### Computed density of states near the Fermi level, change in volume per atom, substitution energy and distance to the site's neighbours of selected phosphorus-doped crystals that contain selenium

I calculated the density of states near the Fermi level, change in volume per atom, substitution energy and distance to the site's neighbours for 16 phosphorus-doped crystals that contain selenium with r2SCAN+D3(BJ), using VASP, and list the results below.

| crystal | crystal structure | defect | DOS within 0.4 eV of the Fermi level (states/eV per atom) | change in volume (%) | substitution energy (eV) | mean distance to neighbours (Å) |
|---|---|---|---|---|---|---|
| PtSnSe3S | P3m1 | P-doped, cell of 24 atoms | 0.146 | -4.13 | 1.58 | 2.587 |
| TiPtTe2Se2 | Pm | P-doped, cell of 24 atoms | 0.228 | -3.84 | 1.18 | 2.437 |
| Pt3Se5S | Cm | P-doped, cell of 27 atoms | 0.174 | -3.65 | 0.40 | 2.398 |
| GeSnSe4 | P2/m | P-doped, cell of 24 atoms | 0.358 | -3.08 | 1.80 | 2.492 |
| Pt4Se5S3 | P3m1 | P-doped, cell of 36 atoms | 0.142 | -3.00 | 0.26 | 2.388 |
| HfTaSe4 | P-3m1 | P-doped, cell of 24 atoms | 0.341 | -1.68 | 1.82 | 2.514 |
| ZrHf2Te2Se4 | P3m1 | P-doped, cell of 36 atoms | 0.179 | -1.61 | 1.90 | 2.547 |
| ZrPt2Se6 | P-3m1 | P-doped, cell of 36 atoms | 0.184 | -1.49 | 0.76 | 2.401 |
| TiSnSe4 | P2/m | P-doped, cell of 24 atoms | 0.219 | -1.19 | 1.54 | 2.512 |
| TaSnSe2S2 | Pm | P-doped, cell of 24 atoms | 0.289 | -0.84 | 1.38 | 2.540 |
| NbMo3Se8 | P-6m2 | P-doped, cell of 36 atoms | 0.309 | -0.70 | 1.39 | 2.398 |
| VWSe2S2 | P3m1 | P-doped, cell of 24 atoms | 0.266 | -0.52 | 1.83 | 2.402 |
| NbSe2 | P-6m2 | P-doped, cell of 36 atoms | 0.710 | -0.47 | 1.48 | 2.439 |
| TaWSeS3 | P3m1 | P-doped, cell of 36 atoms | 0.416 | -0.29 | 1.41 | 2.411 |
| TaWSe2S2 | P3m1 | P-doped, cell of 24 atoms | 0.411 | 0.17 | 1.76 | 2.409 |
| NbMoSe3S | P3m1 | P-doped, cell of 36 atoms | 0.359 | 0.27 | 2.02 | 2.428 |

On the whole, the density of states near the Fermi level rises with the change in volume per atom, though not for every pair. P-doped TiSnSe4 and P-doped GeSnSe4 go against this: P-doped TiSnSe4 has the larger change in volume per atom of the two (-1.19 % against -3.08 %), yet its density of states near the Fermi level is lower (0.219 states/eV per atom against 0.358 states/eV per atom). I see the same kind of exception when comparing P-doped Pt4Se5S3 with P-doped TiPtTe2Se2. The change in volume per atom of P-doped Pt4Se5S3 is larger, -3.00 % against -3.84 %, yet the density of states near the Fermi level of P-doped Pt4Se5S3 is lower, 0.142 states/eV per atom against 0.228 states/eV per atom for P-doped TiPtTe2Se2. I find the largest value of density of states near the Fermi level for P-doped NbSe2, 0.710 states/eV per atom, and the smallest for P-doped Pt4Se5S3, 0.142 states/eV per atom. Among the 3 entries that contain niobium, the density of states near the Fermi level averages 0.459 states/eV per atom. The remaining crystals average 0.258 states/eV per atom. All defects here are neutral. Their energies refer to atoms exchanged with the pure elements.